Crystals of space group P-31m, band gap and formation energy

Values for band gap and formation energy of 14 crystals of space group P-31m come from rev-vdW-DF2 calculations run in Quantum ESPRESSO. Only the mean atomic mass is not a calculated value. It follows from the formula.

```
crystal	band gap (eV)	mean atomic mass (u)	formation energy (eV/atom)
TlGeTe3	0.000	132	-0.03
AlPbTe3	0.000	123	-0.14
InGeTe3	0.199	114	-0.16
SiBiTe3	0.628	124	-0.18
InSiTe3	0.204	105	-0.19
AlGeTe3	0.867	96	-0.23
GeSn2Se6	0.177	87	-0.25
ScSiTe3	0.476	91	-0.68
TiPt2S6	0.602	70	-0.74
TiSn2S6	0.000	53	-0.75
SnCl3	0.000	56	-0.99
Hf2TiS6	0.458	66	-1.64
HfCl3	0.000	71	-1.82
ZrHfCl6	0.000	60	-1.91
```

TlGeTe3 has the highest formation energy (-0.03 eV/atom), ZrHfCl6 the lowest (-1.91 eV/atom). The mean atomic mass and the formation energy tend to move together: higher mean atomic mass, higher formation energy. An exception: HfCl3 has a higher mean atomic mass than TiSn2S6 (71 u, 53 u), and still its formation energy is lower (-1.82 eV/atom, -0.75 eV/atom). The formation energy averages -1.79 eV/atom over the 3 crystals that contain hafnium and -0.39 eV/atom over the rest.